Calculations with r2SCAN in VASP were carried out for 11 antimony vacancies, and the resulting defect formation energy, outward shift of the neighbours and maximum gap near the Fermi level are collected in the table.

```
crystal      crystal structure                                             defect  defect formation energy (eV)  mean outward shift of neighbours (Å)  max. gap near the Fermi level (eV)
PbSb2O6                  P-31m                       Sb vacancy, cell of 26 atoms                          12.6                                   0.2                                1.57
Al4Sb3As                 I-42m         Sb vacancy (site 2 of 2), cell of 31 atoms                           4.0                                  -0.3                                0.26
Al2GaSb2As                Imm2                       Sb vacancy, cell of 29 atoms                           3.5                                  -0.2                                0.24
Al4SbAs2P                 Pmm2                       Sb vacancy, cell of 31 atoms                           3.2                                  -0.2                                0.40
BiSbSe3                      –                Sb vacancy, sheet, cell of 34 atoms                           2.2                                   0.0                                1.14
BiSb3Te2Se4                  –  Sb vacancy (site 3 of 3), sheet, cell of 19 atoms                           2.1                                   0.1                                0.70
Sb4Te3Se3                    –  Sb vacancy (site 2 of 4), sheet, cell of 19 atoms                           1.8                                  -0.4                                0.42
SbTeCl                       –                Sb vacancy, sheet, cell of 35 atoms                           1.8                                  -0.1                                1.10
BiSbTe3                      –                Sb vacancy, sheet, cell of 19 atoms                           1.6                                   0.2                                1.10
Na3Sb                 P6_3/mmc                       Sb vacancy, cell of 23 atoms                           1.1                                   0.1                                0.49
GaSb3Te2Se4                  –  Sb vacancy (site 2 of 3), sheet, cell of 19 atoms                           1.1                                  -0.2                                0.96
```

Averaged over the 3 crystals that contain bismuth, the outward shift of the neighbours comes to 0.1 Å, while the other crystals give a mean of -0.1 Å. Where a crystal has a larger outward shift of the neighbours than another, its maximum gap near the Fermi level is in most cases larger as well. An exception is found for the Sb vacancy in Al2GaSb2As and the Sb vacancy in Sb4Te3Se3: the Sb vacancy in Al2GaSb2As has the larger outward shift of the neighbours of the two (-0.2 Å against -0.4 Å), yet its maximum gap near the Fermi level is smaller (0.24 eV against 0.42 eV). Only neutral defects are considered. Their energies are for atoms exchanged with the pure elements.